A table of formation energy, effective electron mass, effective hole mass and volume per atom for crystals of four elements

We begin with a table of 14 crystals of four elements. It shows the formation energy, effective electron mass, effective hole mass and volume per atom of each crystal, calculated in VASP with SCAN.

| crystal | structure | formation energy (eV/atom) | electron mass (mₑ) | hole mass (mₑ) | volume per atom (Å³) |
|---|---|---|---|---|---|
| LaLuTa2O8 | P2 | -3.54 | 1.83 | 2.470 | 12.785 |
| KScZr2O6 | Pmm2 | -3.38 | 2.59 | 1.916 | 14.114 |
| KScZr2O6 | Amm2 | -3.39 | 1.63 | 1.800 | 14.036 |
| LaYMgO4 | I4mm | -3.52 | 0.54 | 1.748 | 12.670 |
| SiGeSn2O8 | Pmmm | -2.00 | 0.25 | 1.714 | 10.392 |
| Si2SnPbO8 | Cmmm | -2.02 | 0.24 | 1.469 | 10.297 |
| ZrAl2PbO6 | R32 | -2.90 | 1.29 | 1.252 | 10.346 |
| Ba2TiSnO6 | P4/mmm | -3.00 | 0.39 | 1.159 | 13.388 |
| CaZrAl2O6 | R32 | -3.46 | 1.39 | 1.011 | 9.771 |
| Y2Sc5InN8 | C222 | -1.83 | 0.30 | 0.401 | 12.398 |
| GaB2PN2 | P3m1 | -0.47 | 0.41 | 0.370 | 9.720 |
| Al2CuAgTe4 | I-42m | -0.36 | 0.12 | 0.251 | 28.492 |
| GaIn4AsP4 | Imm2 | -0.33 | 0.06 | 0.148 | 24.896 |
| MgCdGe2As4 | I-4 | -0.23 | 0.05 | 0.116 | 24.854 |

In most cases, a crystal whose effective electron mass is larger has a formation energy that is lower. The trend does not hold for KScZr2O6 (Pmm2) and LaYMgO4. Although the effective electron mass of KScZr2O6 (Pmm2) is larger (2.59 mₑ compared with 0.54 mₑ), its formation energy of -3.38 eV/atom is higher than the -3.52 eV/atom of LaYMgO4.